For 11 crystals that contain arsenic, the table shows the minimum direct gaps. These were obtained from PBE0 calculations in the unnamed code. These calculations start from structures relaxed with PBE. The mean atomic mass depends only on the formula, not on the calculations.

```
crystal             minimum direct gap (eV)  mean atomic mass (u)
InAs (zinc blende)                    0.714                 94.87
Al4In3Sb4As3 (R3m)                    0.681                 83.16
Ga3SbAs2 (I-4m2)                      1.191                 80.13
Ga2InAs2P (P3m1)                      1.184                 72.51
RbZn4As3 (P4/mmm)                     1.238                 71.47
Al2Ga3SbAs4 (Imm2)                    1.786                 68.46
Al2Ga2SbAs3 (R3m)                     1.139                 67.49
Ga3As2P (I-4m2)                       2.076                 65.00
Al2Ga3As5 (R3m)                       2.012                 63.77
Ta2NbAsO10 (Amm2)                     5.630                 49.27
BAs (zinc blende)                     4.765                 42.87
```

Of all crystals in the table, Ta2NbAsO10 has the largest minimum direct gap, at 5.630 eV. The smallest minimum direct gap belongs to Al4In3Sb4As3, at 0.681 eV. Most crystals with a larger minimum direct gap have a lower mean atomic mass. The rule is not strict. Ga3SbAs2 does not fit the pattern when set beside Al2Ga2SbAs3. Its minimum direct gap is larger (1.191 eV against 1.139 eV). Its mean atomic mass is higher (80.13 u against 67.49 u). The mean minimum direct gap is 0.860 eV for the 3 crystals that contain indium. It is 2.480 eV for the remaining crystals.